We calculated formation energy, volume per atom and maximum atomic spin moment for 8 crystals that contain zirconium. The method was PBE. The program was VASP. The results are listed below. The mean atomic mass comes straight from the formula. It is not an output of the calculations.

| crystal | structure | formation energy (eV/atom) | mean atomic mass (u) | volume per atom (Å³) | max. spin moment of an atom (μB) |
|---|---|---|---|---|---|
| Zr8Co3Cu | C222 | -0.226 | 81 | 18.5 | 0.0 |
| ZrV2P12 | C2/c | -0.396 | 38 | 16.8 | 1.1 |
| Zr5HfTi4Mn6 | Amm2 | -0.057 | 72 | 16.8 | 1.4 |
| ZrHf2Ga6Co2 | Pmmn | -0.445 | 89 | 16.1 | 0.7 |
| ZrVCo | Amm2 | -0.244 | 67 | 15.1 | 0.0 |
| Zr6Ga6Ni16Ge | Fm-3m | -0.552 | 68 | 13.7 | 0.0 |
| Ce2ZrZnO6 | Fm-3m | -2.685 | 53 | 13.4 | 1.0 |
| Sr2ZrRuO6 | P4/mcc | -2.549 | 46 | 13.3 | 1.4 |

A rough rule holds in this set. A larger volume per atom tends to come with a higher formation energy. Treat it as a tendency only. The trend does not hold for every pair. Compare Zr8Co3Cu with Zr5HfTi4Mn6. The volume per atom of Zr8Co3Cu is 18.5 Å³, that of Zr5HfTi4Mn6 is 16.8 Å³. But the formation energy of Zr8Co3Cu is lower, at -0.226 eV/atom against -0.057 eV/atom. Compare two groups. Group one: the 3 crystals that contain cobalt, with a mean volume per atom of 16.6 Å³. Group two: the rest, with 14.8 Å³. For Zr8Co3Cu the volume per atom is 18.5 Å³. No crystal in the table goes above that. For Sr2ZrRuO6 it is 13.3 Å³, and none goes below.